Table of elastic constant C12 and volume per atom for crystals that contain bismuth

The table covers 7 crystals that contain bismuth. Their elastic constant C12 and volume per atom were obtained from calculations with PET-MAD-S 1.6 in UPET.

| crystal | structure | C12 (GPa) | volume per atom (Å³) |
|---|---|---|---|
| BaHfBiAs | R3m | 23.57 | 30.035 |
| MgSn2Bi2 | R-3m | 24.14 | 30.062 |
| InBi | zinc blende | 26.80 | 38.406 |
| AlGa3Bi2As2 | P3m1 | 36.18 | 27.316 |
| LiHg2Bi | Heusler | 38.74 | 24.874 |
| BaSrHf2Pt4Bi4 | R3m | 57.81 | 26.973 |
| NbBi | I4_1md | 115.24 | 23.052 |

- Where the elastic constant C12 is higher, the volume per atom is usually smaller.
- InBi has a higher elastic constant C12 than BaHfBiAs, 26.80 GPa against 23.57 GPa, but a larger volume per atom, 38.406 Å³ against 30.035 Å³. This runs against the trend.
- The largest volume per atom belongs to InBi and the smallest volume per atom to NbBi.